The table collects the calculated Poisson's ratio, elastic constant C44, transverse speed of sound and elastic constant C11 of 16 crystals that contain tungsten, obtained with EAM as implemented in LAMMPS.

| crystal | structure | Poisson's ratio | C44 (GPa) | transverse speed of sound (km/s) | C11 (GPa) |
|---|---|---|---|---|---|
| Ti2NiW | P4/mmm | 0.324 | 97 | 2.68 | 227 |
| Ta8W | I4/mmm | 0.337 | 90 | 2.08 | 277 |
| Fe7W | Im-3m | 0.303 | 130 | 3.07 | 280 |
| Ta2Co9W | R3m | 0.395 | 51 | 1.98 | 285 |
| Ti2TaW5 | I4/mmm | 0.290 | 129 | 2.72 | 340 |
| Ta3W | P4/mmm | 0.331 | 101 | 2.18 | 342 |
| Ta5W4Mo | P4/mmm | 0.316 | 115 | 2.41 | 344 |
| TaW | CsCl type | 0.314 | 120 | 2.39 | 352 |
| TiTaW2 | P4/mmm | 0.300 | 121 | 2.61 | 366 |
| TaW2 | I4/mmm | 0.301 | 133 | 2.55 | 402 |
| TaW2Mo | P4mm | 0.300 | 127 | 2.71 | 408 |
| Ta3W4 | R3 | 0.309 | 102 | 2.47 | 410 |
| WMo8 | I4/mmm | 0.300 | 118 | 3.37 | 464 |
| WMo3 | P4/mmm | 0.306 | 123 | 3.26 | 469 |
| TaW6Mo | R-3m | 0.290 | 138 | 2.81 | 476 |
| WMo2 | I4/mmm | 0.307 | 126 | 3.18 | 491 |

An inverse relation between Poisson's ratio and elastic constant C44 is seen: the crystals with a higher Poisson's ratio mostly show a lower elastic constant C44. One deviation is seen for WMo2 compared with WMo8: the Poisson's ratio is higher for WMo2 (0.307) than for WMo8 (0.300), whereas the elastic constant C44 of WMo2 (126 GPa) is higher than that of WMo8 (118 GPa). In the comparison of Fe7W with TiTaW2, a similar deviation is observed. The higher Poisson's ratio is found for Fe7W, with 0.303 against 0.300, while the elastic constant C44 of Fe7W, 130 GPa, is higher than the 121 GPa calculated for TiTaW2.